### Table of formation energy, volume per atom and density of states near the Fermi level for crystals of four elements

The table below lists formation energy, volume per atom and density of states near the Fermi level for 9 crystals of four elements, calculated with revPBE in SIESTA. The mean atomic mass is not a calculated result. It follows from the formula.

| crystal | structure | formation energy (eV/atom) | mean atomic mass (u) | volume per atom (Å³) | DOS within 0.2 eV of the Fermi level (states/eV per atom) |
|---|---|---|---|---|---|
| Ca2NbRuO6 | I4/m | -2.41 | 37.01 | 12.337 | 0.371 |
| SrCoSO | Pmmm | -1.18 | 48.65 | 18.862 | 0.738 |
| TiTaNb2N4 | R3m | -1.23 | 58.83 | 10.667 | 0.458 |
| AlIn4P2N3 | R3m | -0.03 | 59.02 | 19.235 | 0.078 |
| PdPt2RuSi4 | Pm | -0.62 | 88.75 | 15.127 | 0.369 |
| Ni3Ag2PdSn2 | Pm | -0.02 | 91.96 | 16.085 | 0.628 |
| LuNiPtSi2 | I4mm | -0.75 | 96.98 | 16.278 | 0.433 |
| CuAgIrRu | P3m1 | 0.18 | 116.18 | 14.835 | 0.824 |
| Pt2Ir2Si3Ge | Pm | -0.59 | 116.44 | 15.416 | 0.149 |

At the top of the formation energy range is CuAgIrRu with 0.18 eV/atom. At the bottom is Ca2NbRuO6 with -2.41 eV/atom. In most pairs of crystals, the one with the higher mean atomic mass also has the higher formation energy. The tendency does not hold for LuNiPtSi2 and AlIn4P2N3. With mean atomic mass values of 96.98 u and 59.02 u, the formation energy of LuNiPtSi2 is lower: -0.75 eV/atom against -0.03 eV/atom.